# Table of densities of states near the Fermi level for crystals of space group C2/m

Ran 17 crystals of space group C2/m in GPAW with PBE. The table lists the resulting densities of states near the Fermi level. The mean atomic mass column comes from the formula, not from the calculations.

```
crystal,mean atomic mass (u),DOS within 0.2 eV of the Fermi level (states/eV per atom)
NiBi2,158.88,0.484
Cd5Te4Se,115.14,0.319
WN,98.92,0.172
Ta3WC4,96.84,0.327
WMoSi2Ge2,80.20,0.172
BaSrGa8,78.27,0.255
TaV4,76.94,1.650
NiCu6,62.85,0.431
Na2GePbS4,56.76,0.250
Al5Ir,54.52,0.333
MgZn2,51.69,0.296
CuAgO2,50.85,0.378
Sr2NbSnO6,48.29,0.186
SrCa5,48.00,1.283
Zn2CuSnO4,47.13,0.211
InBP2,46.89,0.245
Al5Co2,36.11,0.382
```

Similar mean atomic mass, different density of states near the Fermi level: BaSrGa8 (78.27 u, 0.255 states/eV per atom) and TaV4 (76.94 u, 1.650 states/eV per atom). Sorting by mean atomic mass says little about density of states near the Fermi level here.